For 10 crystals that contain tin, the volume per atom and formation energy were calculated with PBEsol. The program used was the unnamed code. The table below shows the results.

<table>
<tr><th>crystal</th><th>structure</th><th>volume per atom (Å³)</th><th>formation energy (eV/atom)</th></tr>
<tr><td>ZnSn2Pb3Te6</td><td>C2/m</td><td>30.8</td><td>-0.2843</td></tr>
<tr><td>Si2GeSn5</td><td>I-42m</td><td>29.2</td><td>0.0937</td></tr>
<tr><td>Ag2HgSnSe4</td><td>I-42m</td><td>27.3</td><td>-0.2052</td></tr>
<tr><td>MgSn3</td><td>Cu3Au type</td><td>25.0</td><td>-0.0768</td></tr>
<tr><td>Si4Ge6SnPb</td><td>Cm</td><td>23.7</td><td>0.0928</td></tr>
<tr><td>Ge2SnSe3</td><td>P-3m1</td><td>23.0</td><td>-0.3029</td></tr>
<tr><td>Au2PdSn3</td><td>R-3c</td><td>21.4</td><td>-0.3296</td></tr>
<tr><td>MgSnO2</td><td>P2_1/m</td><td>16.0</td><td>-1.8502</td></tr>
<tr><td>Co3Cu3Sn2</td><td>R-3m</td><td>13.1</td><td>0.0923</td></tr>
<tr><td>Si3Ge4SnC8</td><td>Fmm2</td><td>11.7</td><td>0.2077</td></tr>
</table>

The volume per atom does not follow the formation energy in any clear way for these crystals. Among these crystals, the volume per atom ranges from 11.7 Å³ for Si3Ge4SnC8 to 30.8 Å³ for ZnSn2Pb3Te6. Compare Si4Ge6SnPb and Co3Cu3Sn2. Their formation energies are close, 0.0928 eV/atom against 0.0923 eV/atom. Their volumes per atom are not: 23.7 Å³ against 13.1 Å³.